## Density and minimum optical phonon frequency for a set of crystals that contain hafnium

MACE-MPA-0+D3(BJ) calculations in MACE 0.3.16 give the density and minimum optical phonon frequency of the 11 crystals that contain hafnium listed here. The mean atomic mass is not a calculated result but follows from the formula.

```
crystal,structure,mean atomic mass (u),density (g/cm³),min. optical phonon at Γ (cm⁻¹)
HfSeS,P3m1,97,7.0,127.4
BaHf2SnO6,Amm2,71,8.1,-65.5
ZrHf2S6,C2/m,71,5.4,49.1
Hf4Ti2SiGeO16,P-4m2,49,6.9,65.9
Hf2Zn2GeO8,C2/m,53,7.2,67.8
HfTiSi2C4,P3m1,41,5.6,26.4
Hf3TiSe8,P-4m2,101,7.5,-39.4
MgHfO3,P4mm,50,6.0,122.5
Hf4Se7S,Cm,108,7.6,23.8
HfO2,I4_1/amd,70,8.3,100.2
KScHf2O6,P4/mmm,54,6.7,-312.8
```

In this table, mean atomic mass and minimum optical phonon frequency show no clear relation. Of all entries, HfSeS has the highest minimum optical phonon frequency (127.4 cm⁻¹) and KScHf2O6 the lowest (-312.8 cm⁻¹). For Hf2Zn2GeO8, mean atomic mass 53 u and minimum optical phonon frequency 67.8 cm⁻¹, for KScHf2O6, 54 u and -312.8 cm⁻¹: close in mean atomic mass, clearly apart in minimum optical phonon frequency. The table lists imaginary phonon frequencies as negative numbers, and any such value shows that the structure is unstable in this form.